For 6 crystals of two elements, the density and volume per atom were calculated with RPBE using ABINIT. The results are tabulated below. The column for mean atomic mass came from the chemical formula alone, not from any calculation.

```
crystal,density (g/cm³),volume per atom (Å³),mean atomic mass (u)
Si3P4 (P6_3/m),2.236,22.1,30
Si3Sn (R3m),3.452,24.4,51
InP (wurtzite),4.446,27.2,73
InAs (wurtzite),5.144,30.6,95
InSb (wurtzite),5.183,37.9,118
InN (wurtzite),6.487,16.5,64
```

The largest volume per atom in the table was found for InSb, at 37.9 Å³. The smallest volume per atom was that of InN, at 16.5 Å³. Crystals with a higher mean atomic mass mostly had a larger volume per atom as well. One case ran the other way: InN, with the higher mean atomic mass (64 u against 30 u for Si3P4), had a volume per atom of 16.5 Å³, smaller than the 22.1 Å³ of Si3P4. The series InN 16.5 Å³, InP 27.2 Å³, InAs 30.6 Å³, InSb 37.9 Å³ showed the volume per atom rising at each step down the group.